Results for crystals that contain silicon: mean nearest-neighbour distance and density

Calculations with PBE in SIESTA gave the mean nearest-neighbour distance and density shown below for 15 crystals that contain silicon.

| crystal | structure | mean nearest-neighbour distance (Å) | density (g/cm³) |
|---|---|---|---|
| Si2GeN4 | I-42d | 1.7758 | 4.184 |
| Fe4Si3Ge | R3 | 2.3069 | 6.901 |
| Ni8Si3Ge | Pm | 2.3429 | 7.616 |
| Ni6MoSi6 | P6/mmm | 2.3864 | 6.564 |
| NiSi | CsCl type | 2.4566 | 6.313 |
| PdSi | Pnma | 2.4727 | 7.370 |
| TiIrSi2 | Pmn2_1 | 2.4883 | 8.101 |
| VSi2 | P6_422 | 2.4966 | 4.611 |
| Mo3Si | Pm-3n | 2.5312 | 8.825 |
| Li2Si | R-3m | 2.5314 | 1.364 |
| SiGe5Sn2 | P3m1 | 2.5580 | 4.836 |
| SiGeSn2 | R3m | 2.5616 | 4.773 |
| Ta5Si3 | P6_3/mcm | 2.6128 | 12.682 |
| SrSi | Cmcm | 2.8859 | 3.448 |
| SiSn | CsCl type | 3.0513 | 5.573 |

No clear relation between the density and the mean nearest-neighbour distance is apparent in these data.

PBE tends to overestimate volumes slightly. The densities are therefore slightly too low.